The following table summarises band gap and ionisation energy for 9 films with (110) faces. The values were computed in Quantum ESPRESSO at the PBE+D3(BJ) level. Structures relaxed previously with r2SCAN were used for these calculations.

| crystal | crystal structure | film | band gap (eV) | ionisation energy (eV) |
|---|---|---|---|---|
| Al7Sb2As5(110) | – | 14 Å, Sb at the surface | 0.4 | 4.7 |
| Al7As5P2(110) | – | 14 Å, P at the surface | 0.8 | 5.3 |
| GaAs(110) | zinc blende | 18.4 Å | 0.9 | 4.9 |
| AlAs(110) | – | 14 Å, As at the surface | 0.9 | 5.3 |
| CdHgS2(110) | Pmn2_1 | 14.6 Å | 0.9 | 5.7 |
| NaNO2(110) | Imm2 | 14.8 Å | 2.4 | 5.7 |
| AlN(110) | zinc blende | 9.3 Å | 2.7 | 5.6 |
| ZnF2(110) | rutile | 10.2 Å | 3.1 | 8.0 |
| LiF(110) | rock salt | 7.2 Å | 6.0 | 7.1 |

At the ends of the range of the ionisation energy stand ZnF2(110) (8.0 eV) and Al7Sb2As5(110) (4.7 eV). On the whole, the band gap is larger where the ionisation energy is higher, although the tendency is not strict. The tendency does not hold for Al7As5P2(110) compared with GaAs(110). With ionisation energy values of 5.3 eV and 4.9 eV, their band gaps are 0.8 eV and 0.9 eV, so the band gap of Al7As5P2(110) is smaller. Among the 4 crystals that contain arsenic, the ionisation energy averages 5.0 eV, against 6.4 eV among the others.